**The mean nearest-neighbour distance, Fermi velocity and band gap of crystals of two elements**

The table below listed the mean nearest-neighbour distance, Fermi velocity and band gap of 12 crystals of two elements, all calculated with r2SCAN+D3(BJ) in VASP.

```
crystal,mean nearest-neighbour distance (Å),mean Fermi velocity (×10⁵ m/s),band gap (eV)
GaSe (rock salt),2.7163,10.13,0.0
LiC (WC type),2.1526,9.63,0.0
WP2 (I4/mmm),2.5849,7.38,0.0
AuCl (I4/mmm),2.6374,5.97,0.0
Sr2N (R-3m),2.5952,5.06,0.0
SnTe2 (R-3m),2.9660,5.00,0.0
LiC (P6_3/mmc),1.9665,4.66,0.0
SnSe2 (R3m),2.7718,4.45,0.0
HgCl (CsCl type),3.1021,3.91,0.0
HgI (zinc blende),3.1037,3.62,0.0
TiSe2 (R-3m),2.5471,3.54,0.0
LuS (wurtzite),2.5619,1.90,0.0
```

Sorting the crystals by Fermi velocity left their mean nearest-neighbour distance values in no recognisable order. Of all entries, HgI had the largest mean nearest-neighbour distance (3.1037 Å) and LiC (P6_3/mmc) the smallest mean nearest-neighbour distance (1.9665 Å).